We use VASP with evGW@r2SCAN to calculate the minimum direct gaps of 6 crystals of space group C2. The table shows the results. We first relax all structures with HSE06 and then carry out the calculations on them. The formula of each crystal fixes its mean atomic mass, so this column is not a result of the calculations.

```json
[
  {"crystal": "Si3Ge3N8", "mean atomic mass (u)": 30, "minimum direct gap (eV)": 5.57},
  {"crystal": "Si3Sn3N8", "mean atomic mass (u)": 39, "minimum direct gap (eV)": 3.33},
  {"crystal": "Hf3Si3N8", "mean atomic mass (u)": 52, "minimum direct gap (eV)": 3.24},
  {"crystal": "Cd2Si2AsP3", "mean atomic mass (u)": 56, "minimum direct gap (eV)": 1.86},
  {"crystal": "Cd2Ge2AsP3", "mean atomic mass (u)": 67, "minimum direct gap (eV)": 1.42},
  {"crystal": "Cd2Sn2AsP3", "mean atomic mass (u)": 79, "minimum direct gap (eV)": 0.85}
]
```

When we rank the crystals by minimum direct gap and by mean atomic mass, one ranking turns out to be the other read backwards.